Listed here are the mean nearest-neighbour distance and density of 8 crystals that contain copper. All values were obtained from PBEsol calculations run in SIESTA 5.4.2.

| crystal | structure | mean nearest-neighbour distance (Å) | density (g/cm³) |
|---|---|---|---|
| Cu2AgSn | Pmn2_1 | 2.705 | 9.42 |
| Cu4AgAu3Sn4 | Amm2 | 2.677 | 11.00 |
| Zn4CuRe3 | Im-3m | 2.588 | 13.75 |
| Cu3Pt | C2/m | 2.546 | 12.96 |
| Al2CoCu | Cmme | 2.486 | 6.01 |
| AlCoCu | Imma | 2.436 | 6.71 |
| Ba2Cu3Cl2O4 | I4/mmm | 2.298 | 4.74 |
| CuBSe2 | I-42d | 2.163 | 5.70 |

The largest mean nearest-neighbour distance in the table is found for Cu2AgSn (2.705 Å), and the smallest mean nearest-neighbour distance for CuBSe2 (2.163 Å). Mean nearest-neighbour distance and density follow each other loosely: the crystals with a larger mean nearest-neighbour distance are mostly those with a higher density. A counterexample is given by Cu2AgSn and Zn4CuRe3. Although Cu2AgSn has the larger mean nearest-neighbour distance (2.705 Å against 2.588 Å), a lower density is obtained for it (9.42 g/cm³ against 13.75 g/cm³).